# Summary of calculated Poisson's ratio, bulk modulus, maximum zone-centre phonon frequency without LO shift and shear modulus in crystals of space group P4/nmm

Here we summarize PBEsol calculations in the unnamed code of the Poisson's ratio, bulk modulus, maximum zone-centre phonon frequency without LO shift and shear modulus for 8 crystals of space group P4/nmm.

| crystal | Poisson's ratio | bulk modulus (GPa) | max. phonon at Γ, no LO shift (cm⁻¹) | shear modulus (GPa) |
|---|---|---|---|---|
| YMnAl | 0.32 | 79.30 | 333.81 | 32 |
| PaSb2 | 0.29 | 92.31 | 164.62 | 45 |
| WO3 | 0.26 | 174.60 | 1033.36 | 97 |
| ThNi2P2 | 0.30 | 178.30 | 347.28 | 80 |
| ThBi2 | 0.32 | 71.93 | 117.95 | 30 |
| CaMgBiF | 0.29 | 45.56 | 290.32 | 22 |
| LiCdBi | 0.33 | 40.74 | 306.28 | 16 |
| WSiGe | 0.18 | 208.34 | 406.17 | 170 |

The maximum zone-centre phonon frequency without LO shift is highest for WO3, with 1033.36 cm⁻¹, and lowest for ThBi2, with 117.95 cm⁻¹. Crystals with a higher maximum zone-centre phonon frequency without LO shift mostly have a higher shear modulus as well, though the trend is not strict. One exception is LiCdBi, with a maximum zone-centre phonon frequency without LO shift of 306.28 cm⁻¹ and a shear modulus of 16 GPa, compared with PaSb2, with a maximum zone-centre phonon frequency without LO shift of 164.62 cm⁻¹ and a shear modulus of 45 GPa. Its maximum zone-centre phonon frequency without LO shift is higher, but its shear modulus is lower.